## Table of calculated elastic constant C12 and Young's modulus: crystals of two elements

Below are 13 crystals of two elements, each with its elastic constant C12 and Young's modulus as calculated with PBE in VASP.

```
crystal	C12 (GPa)	Young's modulus (GPa)
Cu5W (P6_322)	150.26	127
TiPd3 (Cu3Au type)	137.10	230
BN (wurtzite)	129.29	856
FeSi2 (P4/mmm)	83.32	303
OsS2 (Pa-3)	68.20	338
Be5Pd (F-43m)	54.19	298
PdS (P4_2/mmc)	44.96	59
Ge7Sn (P-43m)	35.53	94
MgPb3 (P-6m2)	32.07	22
SiSn (R-3m)	31.06	90
GaSb (wurtzite)	28.79	70
CdTe (wurtzite)	28.28	35
AlH3 (Fd-3m)	16.25	73
```

- The table shows a tendency for the Young's modulus to increase along with the elastic constant C12.
- Cu5W departs from this tendency: its elastic constant C12 is higher than that of OsS2 (150.26 GPa against 68.20 GPa), yet its Young's modulus is lower (127 GPa against 338 GPa).
- The highest Young's modulus belongs to BN (856 GPa), the lowest to MgPb3 (22 GPa).